## Crystals of space group P4_2/mnm: elastic constant C13 and lattice parameter c

Each of the 9 crystals of space group P4_2/mnm below appears with its elastic constant C13 and lattice parameter c, computed with PET-MAD-S 1.6 in UPET.

| crystal | C13 (GPa) | c (Å) |
|---|---|---|
| Zn2C | 77 | 3.322 |
| MgO | 96 | 3.271 |
| CdO | 105 | 3.638 |
| ZnO | 128 | 3.254 |
| ZrO2 | 146 | 3.256 |
| TiO2 | 151 | 2.952 |
| HfO2 | 156 | 3.230 |
| GeO2 | 169 | 2.870 |
| SiO2 | 187 | 2.666 |

Among these crystals, the highest elastic constant C13 belongs to SiO2, at 187 GPa, and the lowest to Zn2C, at 77 GPa. Where the elastic constant C13 is higher, the lattice parameter c is in most cases smaller. One case against the tendency: CdO, with a higher elastic constant C13 than Zn2C (105 GPa against 77 GPa), has a lattice parameter c of 3.638 Å, which is larger than the 3.322 Å of Zn2C. Replacing one element by the next heavier member of its group does not move the elastic constant C13 consistently one way: TiO2 151 GPa, ZrO2 146 GPa, HfO2 156 GPa.